The table below lists the outward shift of the neighbours and maximum shift of a host atom of 11 point defects in crystals that contain nitrogen, calculated with PET-OMat-S in UPET.

| crystal | crystal structure | defect | mean outward shift of neighbours (Å) | max. shift of a host atom (Å) |
|---|---|---|---|---|
| TaMoN2 | P-3m1 | Ta-on-Mo antisite, cell of 36 atoms | 0.00 | 0.02 |
| Zr3CN | R3c | C-on-N antisite, cell of 30 atoms | 0.02 | 0.02 |
| ZrTiN2 | P4/mmm | Zr-on-Ti antisite, cell of 32 atoms | 0.05 | 0.05 |
| Zr5C2N3 | R-3m | N vacancy (site 2 of 2), cell of 39 atoms | 0.06 | 0.06 |
| Ti6CN5 | C2/m | N vacancy (site 3 of 3), cell of 23 atoms | 0.06 | 0.07 |
| YAlIn2N4 | P3m1 | N vacancy (next to 1 Al), +1.5% biaxial strain in the (0001) plane, cell of 31 atoms | -0.08 | 0.08 |
| TiN | I4/mmm | Ti vacancy, +3.6% biaxial strain in the (001) plane, cell of 31 atoms | 0.06 | 0.09 |
| Zr5HfN6 | C2/m | Zr vacancy (site 2 of 3), cell of 23 atoms | 0.09 | 0.09 |
| Ta2NbN3 | P-6 | Nb vacancy, cell of 35 atoms | 0.07 | 0.09 |
| ZrHf4N5 | C2/m | Hf vacancy (site 1 of 2), cell of 29 atoms | 0.11 | 0.12 |
| Y3Sc4GaN8 | Pmmm | Sc vacancy, cell of 31 atoms | 0.20 | 0.30 |

As a tendency, a larger maximum shift of a host atom went with a larger outward shift of the neighbours in this table. The N vacancy in YAlIn2N4 and the Zr-on-Ti antisite in ZrTiN2 went against the tendency. The maximum shift of a host atom was larger for the N vacancy in YAlIn2N4 (0.08 Å) than for the Zr-on-Ti antisite in ZrTiN2 (0.05 Å), while the outward shift of the neighbours of the N vacancy in YAlIn2N4 (-0.08 Å) was smaller than that of the Zr-on-Ti antisite in ZrTiN2 (0.05 Å).